Crystals that contain cobalt compared by Fermi velocity and degree of spin polarisation near the Fermi level

The table below lists the Fermi velocity and degree of spin polarisation near the Fermi level of 7 crystals that contain cobalt, calculated with rSCAN in Quantum ESPRESSO. The starting point for these calculations was a set of structures already relaxed with PBEsol. Unlike the other columns, the mean atomic mass is not calculated but simply read off from the formula.

```json
[
  {"crystal": "CoO", "structure": "rock salt", "mean Fermi velocity (×10⁵ m/s)": 0.9, "degree of spin polarisation (%)": 100.0, "mean atomic mass (u)": 37},
  {"crystal": "CoNiRu", "structure": "P3m1", "mean Fermi velocity (×10⁵ m/s)": 3.4, "degree of spin polarisation (%)": 17.3, "mean atomic mass (u)": 73},
  {"crystal": "CoSi", "structure": "CsCl type", "mean Fermi velocity (×10⁵ m/s)": 3.5, "degree of spin polarisation (%)": 46.9, "mean atomic mass (u)": 44},
  {"crystal": "MnCo", "structure": "CsCl type", "mean Fermi velocity (×10⁵ m/s)": 3.7, "degree of spin polarisation (%)": 73.3, "mean atomic mass (u)": 57},
  {"crystal": "MnCo", "structure": "P4/mmm", "mean Fermi velocity (×10⁵ m/s)": 3.7, "degree of spin polarisation (%)": 52.7, "mean atomic mass (u)": 57},
  {"crystal": "Co2PdPt", "structure": "Pmmm", "mean Fermi velocity (×10⁵ m/s)": 3.8, "degree of spin polarisation (%)": 66.4, "mean atomic mass (u)": 105},
  {"crystal": "Co2Ir", "structure": "CdI2 type", "mean Fermi velocity (×10⁵ m/s)": 3.9, "degree of spin polarisation (%)": 67.5, "mean atomic mass (u)": 103}
]
```

The degree of spin polarisation near the Fermi level ranges from 17.3 % for CoNiRu up to 100.0 % for CoO. For these crystals, knowing the mean atomic mass tells us little about the degree of spin polarisation near the Fermi level, since the two are not clearly related here.